This table holds calculated volume per atom and effective electron mass for 10 crystals that contain germanium. The method is PBE, and the program is CP2K 2026.2. Unlike the other columns, the mean atomic mass is taken from the formula alone.

| crystal | mean atomic mass (u) | volume per atom (Å³) | electron mass (mₑ) |
|---|---|---|---|
| MgGeAsP (I2_12_12_1) | 51 | 24.3 | 0.094 |
| Hf3Ge3N8 (Imm2) | 62 | 12.2 | 0.209 |
| Mg2SiGeO6 (R3) | 25 | 9.7 | 0.381 |
| GeO2 (C2/c) | 35 | 16.6 | 0.488 |
| HfSi2GeN4O2 (P1) | 40 | 14.3 | 0.517 |
| HfGeO4 (Pc) | 53 | 10.7 | 0.535 |
| HfGeO3 (Amm2) | 60 | 14.0 | 0.572 |
| ZrNiGe (half-Heusler) | 74 | 17.2 | 0.683 |
| Ge3SnF8 (C2) | 41 | 18.0 | 0.952 |
| TiGe2SnO6 (R3m) | 41 | 13.5 | 1.327 |

Knowing the mean atomic mass of a crystal in this table tells us little about its volume per atom. The volume per atom ranges from 9.7 Å³ for Mg2SiGeO6 up to 24.3 Å³ for MgGeAsP.

These results say nothing about whether every crystal here can actually be made. Some exist only on paper.